Computed density of states near the Fermi level, c-axis product of resistivity and mean free path, Fermi velocity and c-axis Drude plasma energy of crystals that contain niobium

Calculations with r2SCAN in the unnamed plane-wave code supplied the density of states near the Fermi level, c-axis product of resistivity and mean free path, Fermi velocity and c-axis Drude plasma energy shown here for 10 crystals that contain niobium.

```
crystal,structure,DOS within 0.2 eV of the Fermi level (states/eV per atom),c-axis product of resistivity and mean free path (×10⁻¹⁶ Ω m²),mean Fermi velocity (×10⁵ m/s),c-axis Drude plasma energy (eV)
NbV3,P4/mmm,1.72,3.776,3.5,7.475
NbS,WC type,0.61,6.188,5.7,7.177
NbAlRh2,P4/mmm,0.51,8.636,6.0,6.571
ZrNbC,R3m,0.63,8.812,4.1,4.997
NbMo2,I4/mmm,0.46,9.767,7.8,6.738
NbPt,NiAs type,0.91,10.805,3.8,4.742
NbWSiC,P3m1,0.64,11.237,3.0,4.067
NbGaRhRu,P4mm,0.64,12.798,4.0,4.273
NbVB,P3m1,0.69,14.776,3.5,3.533
HfNbSi2,R-3m,0.54,16.443,4.2,3.698
```

Density of states near the Fermi level and Fermi velocity tend to move in opposite directions here: where the density of states near the Fermi level is higher, the Fermi velocity is usually lower. NbPt and NbWSiC run against this tendency: NbPt has the higher density of states near the Fermi level of the two (0.91 states/eV per atom against 0.64 states/eV per atom), yet its Fermi velocity is higher (3.8 ×10⁵ m/s against 3.0 ×10⁵ m/s). NbV3 has the highest density of states near the Fermi level in the table, at 1.72 states/eV per atom, and NbMo2 the lowest, at 0.46 states/eV per atom.